Below are mean nearest-neighbour distance and bulk modulus of 12 crystals that contain lead. All values come from PET-OMAD-S calculations run in UPET.

| crystal | mean nearest-neighbour distance (Å) | bulk modulus (GPa) |
|---|---|---|
| Li4CdPdPb2 (R3m) | 2.768 | 46.2 |
| KPb3 (R-3m) | 3.343 | 17.8 |
| HfPbO3 (cubic perovskite) | 2.225 | 172.7 |
| Pb2SeS (Fd-3m) | 2.982 | 50.5 |
| GeSn3Pb3 (Cm) | 2.793 | 35.8 |
| Ti2CdPb (I4/mmm) | 2.895 | 95.5 |
| SrPb (Cmcm) | 3.269 | 27.1 |
| Mg8Ge3Pb (Pm-3m) | 2.791 | 45.9 |
| Si5PbN8 (Pm) | 1.766 | 165.4 |
| SiGe4Pb3 (P-43m) | 2.554 | 46.5 |
| GaIr2Pb (P-6m2) | 2.613 | 150.9 |
| PbTiO3 (cubic perovskite) | 2.122 | 176.0 |

The bulk modulus ranges from 17.8 GPa for KPb3 to 176.0 GPa for PbTiO3. As a rule, though not without exceptions, a crystal with a larger mean nearest-neighbour distance has a lower bulk modulus. Not every pair follows this. For Pb2SeS the mean nearest-neighbour distance is 2.982 Å, for Mg8Ge3Pb it is 2.791 Å, yet the bulk modulus of Pb2SeS, at 50.5 GPa, is higher than the 45.9 GPa of Mg8Ge3Pb. Likewise, Ti2CdPb has a larger mean nearest-neighbour distance than Li4CdPdPb2 (2.895 Å against 2.768 Å) while its bulk modulus (95.5 GPa) is higher than that of Li4CdPdPb2 (46.2 GPa).